### Computed minimum direct gaps of crystals of space group Cmmm

VASP calculations at the mBJ level provide the minimum direct gaps listed here for 6 crystals of space group Cmmm. Before these calculations, all structures were relaxed with LDA. Mean atomic masses in the table follow from the formulas and are not results of the calculations.

```
crystal  minimum direct gap (eV)  mean atomic mass (u)
TiSiO4                     2.229                    23
ZrSiO4                     2.699                    31
ZrTiO4                     3.300                    34
HfSiO4                     3.642                    45
SnSiO4                     4.075                    35
Mg7ZnO8                    6.138                    23
```

In these data, minimum direct gap and mean atomic mass do not appear to be related in any clear way.